## Summary of calculated formation energies in crystals of three elements

For 12 crystals of three elements, the table gives the formation energies. These are calculated values, obtained with PBE in GPAW. Only the mean atomic mass is not a calculated result. It is obtained from the chemical formula.

| crystal | mean atomic mass (u) | formation energy (eV/atom) |
|---|---|---|
| YSc4N5 (C2/m) | 34 | -1.839 |
| YNbO4 (C2/c) | 41 | -3.202 |
| Al4As3P (Amm2) | 45 | -0.516 |
| Zn5Se2S3 (Cm) | 58 | -0.772 |
| CeHf3O8 (Pm-3m) | 67 | -3.354 |
| TaNb2N3 (Immm) | 68 | -0.955 |
| Rb2Pd3S4 (Fddd) | 69 | -0.742 |
| TaNbN2 (Pmc2_1) | 75 | -0.782 |
| WMoC2 (Imm2) | 76 | -0.207 |
| Zn3Cd5Se8 (Cm) | 87 | -0.647 |
| TiTa3P4 (Pm-3m) | 89 | -0.624 |
| Ni3PtSn4 (R3m) | 106 | -0.174 |

If you sort the crystals by mean atomic mass, the formation energy mostly increases along with it, though a few crystals break the pattern. Compare TaNbN2 and Al4As3P. The mean atomic mass is higher for TaNbN2 (75 u against 45 u), but the formation energy of TaNbN2 is lower (-0.782 eV/atom against -0.516 eV/atom), contrary to the trend. The formation energy is highest for Ni3PtSn4, with -0.174 eV/atom, and lowest for CeHf3O8, with -3.354 eV/atom.